# Computed maximum instantaneous d-shell moment, maximum lasting d-shell moment and Sommerfeld coefficient of some crystals that contain selenium

The table collects calculated maximum instantaneous d-shell moment, maximum lasting d-shell moment and Sommerfeld coefficient for 8 crystals that contain selenium. The method was PBEsol+DMFT, and the program w2dynamics 1.1.5 on the bands of Quantum ESPRESSO 7.5. Before these calculations, the structures were relaxed with rev-vdW-DF2. DMFT describes the paramagnet at 600 K. The column for mean atomic mass is included for comparison. It is fixed by the formula rather than obtained from the calculations.

| crystal | structure | max. instantaneous moment of a d shell (μB) | max. lasting moment of a d shell (μB) | Sommerfeld coefficient γ (mJ/(K²·mol of atoms)) | mean atomic mass (u) |
|---|---|---|---|---|---|
| HfVSe4 | P-3m1 | 2.008 | 1.0 | 4.558 | 91 |
| NbSe2 | R3m | 1.716 | 0.3 | 1.973 | 84 |
| CrCu2Se4 | P-42m | 1.935 | 0.2 | 0.269 | 71 |
| VSe2 | R3m | 1.920 | 0.6 | 3.893 | 70 |
| VSe2 | CdI2 type | 1.916 | 0.5 | 3.187 | 70 |
| CrNi2Se4 | P-42m | 1.978 | 0.3 | 4.144 | 69 |
| NbSeS | R-3m | 1.708 | 0.2 | 1.456 | 68 |
| VSeS | R-3m | 1.904 | 0.5 | 3.061 | 54 |

The Sommerfeld coefficient ranges from 0.269 mJ/(K²·mol of atoms) for CrCu2Se4 to 4.558 mJ/(K²·mol of atoms) for HfVSe4. As a rule, though not always, the crystals whose maximum lasting d-shell moment is larger are also those whose Sommerfeld coefficient is larger. The tendency has exceptions. One is VSe2 (CdI2 type), which has a larger maximum lasting d-shell moment than CrNi2Se4 (0.5 μB against 0.3 μB) but a Sommerfeld coefficient of 3.187 mJ/(K²·mol of atoms), smaller than the 4.144 mJ/(K²·mol of atoms) of CrNi2Se4. The 4 crystals that contain vanadium have a mean Sommerfeld coefficient of 3.675 mJ/(K²·mol of atoms), the others one of 1.961 mJ/(K²·mol of atoms).